We ran PBEsol calculations in the unnamed code for 18 crystals of space group I4/mmm. The table shows the resulting density and volume per atom. The mean atomic mass follows directly from each formula.

| crystal | density (g/cm³) | mean atomic mass (u) | volume per atom (Å³) |
|---|---|---|---|
| Mg | 1.8 | 24 | 22.5 |
| Cs | 2.0 | 133 | 108.5 |
| ScAl3 | 3.0 | 31 | 17.4 |
| CaSe | 3.8 | 60 | 25.8 |
| Al2Cu | 4.2 | 39 | 15.7 |
| Sr2AlPd2 | 5.4 | 83 | 25.7 |
| AlCr2 | 5.9 | 44 | 12.2 |
| Ga3Sb | 6.7 | 83 | 20.6 |
| TaAl3 | 7.0 | 65 | 15.6 |
| Al3Au | 7.1 | 69 | 16.2 |
| Co | 8.6 | 59 | 11.3 |
| Cd | 8.8 | 112 | 21.3 |
| TaSi2 | 9.1 | 79 | 14.4 |
| Cu | 9.3 | 64 | 11.4 |
| ScRu3 | 9.8 | 87 | 14.8 |
| HfC2 | 10.1 | 68 | 11.1 |
| Ru | 12.5 | 101 | 13.4 |
| Ta4N3 | 15.7 | 109 | 11.6 |

Cs has the largest volume per atom here (108.5 Å³). HfC2 has the smallest (11.1 Å³). Crystals with a larger volume per atom mostly have a lower density. Cd and AlCr2 go against this tendency. Cd has the larger volume per atom (21.3 Å³ against 12.2 Å³), but its density is higher (8.8 g/cm³ against 5.9 g/cm³). Cd is denser than AlCr2 despite its larger volume per atom. This comes down to atomic mass. Its atoms average 112 u, while those of AlCr2 average 44 u. Mass over volume per atom gives density, so nothing else is needed to explain it. ScRu3 and Co are another exception. ScRu3 has the larger volume per atom, with 14.8 Å³ against 11.3 Å³. Yet its density is higher, with 9.8 g/cm³ against 8.6 g/cm³. The atoms of ScRu3 take up more room than those of Co. Even so, ScRu3 is denser. Its atoms weigh 87 u on average, while those of Co weigh 59 u. The heavier atoms fully account for the higher density. The volume per atom of Cu (11.4 Å³) is close to that of Ta4N3 (11.6 Å³). The density, however, is 9.3 g/cm³ for Cu and 15.7 g/cm³ for Ta4N3.